For 14 films that contain cadmium, the electron affinity and band gap were calculated with r2SCAN in GPAW. The values are given below. The crystal structures had been relaxed beforehand with PBEsol.

| crystal | crystal structure | film | electron affinity (eV) | band gap (eV) |
|---|---|---|---|---|
| Cd2Pb3Te5(100) | C2/m | 6.4 Å | 4.527 | 0.274 |
| Zn2Cd3O5(001) | – | 12 Å, Zn at the surface | 5.706 | 0.338 |
| CdSnTeSe(11-20) | R3m | 8.5 Å | 3.811 | 0.821 |
| Sr2Cd3O5(001) | – | 12 Å, Sr at the surface | 1.925 | 1.037 |
| CdPbTe2(11-20) | R-3m | 4.4 Å | 3.753 | 1.311 |
| Cd2TeSe(110) | – | 9 Å, Se at the surface | 4.130 | 1.595 |
| Cd5HgTe3Se3(010) | Cm | 6.7 Å | 3.918 | 1.613 |
| ZnCd2Te2Se(11-20) | P3m1 | 8.8 Å | 3.759 | 1.857 |
| ZnCdTe2(110) | I-42d | 11.1 Å | 3.414 | 2.020 |
| CdHgTeSe(11-20) | P3m1 | 4.5 Å | 3.599 | 2.099 |
| Cd4HgTe5(100) | Imm2 | 4.6 Å | 3.312 | 2.176 |
| CdS(11-20) | wurtzite | 10.3 Å | 4.133 | 2.187 |
| Zn2Cd2TeSe3(010) | Cm | 6.3 Å | 3.580 | 2.263 |
| ZnCdF4(100) | Cmmm | 13.9 Å | 5.567 | 3.140 |

The electron affinity is of no clear help in judging the band gap for these crystals. The largest electron affinity in the table is found for Zn2Cd3O5(001) (5.706 eV), the smallest for Sr2Cd3O5(001) (1.925 eV).